**Crystals that contain cobalt: net spin moment per atom, formation energy and volume per atom**

The table below lists the net spin moment per atom, formation energy and volume per atom of 11 crystals that contain cobalt, calculated with PBE in VASP. Unlike the other columns, the mean atomic mass is simply worked out from the formula.

```
crystal               net moment per atom (μB)  formation energy (eV/atom)  mean atomic mass (u)  volume per atom (Å³)
YCo3Si2 (Imma)                            0.00                       −0.72                    54                  13.6
Ti10Co3Sb3 (P-62m)                        0.00                       −0.29                    64                  16.6
V9Co2As4 (P4/mbm)                         0.00                       −0.25                    58                  13.7
Ti13Al9Co8 (R3m)                          0.08                       −0.52                    45                  14.3
Ta5Fe2Co3C5 (Pmmn)                        0.11                       −0.15                    84                  10.4
Hf5Co9As7 (Amm2)                          0.37                       −0.57                    93                  14.4
FeCo2SnC (P4/mmm)                         0.48                        0.00                    61                  11.4
CoBC (P-6m2)                              0.55                        0.29                    27                   7.8
Zn3Co20C6 (Fm-3m)                         0.58                        0.09                    50                   9.6
TiAlCo6 (P4/mmm)                          0.79                       −0.23                    54                  11.5
Gd2Al4Ga4Co (P4/mmm)                      1.25                       −0.43                    69                  18.4
```

At the top of the range in volume per atom sits Gd2Al4Ga4Co with 18.4 Å³, and at the bottom CoBC with 7.8 Å³. As a rule, the volume per atom tends to be smaller where the formation energy is higher. Compare Ti10Co3Sb3 and YCo3Si2: Ti10Co3Sb3 has a higher formation energy, −0.29 eV/atom against −0.72 eV/atom, and still its volume per atom of 16.6 Å³ is larger than the 13.6 Å³ of YCo3Si2. Splitting the table helps here: 4 crystals contain carbon, with a mean volume per atom of 9.8 Å³, while the other crystals average 14.6 Å³.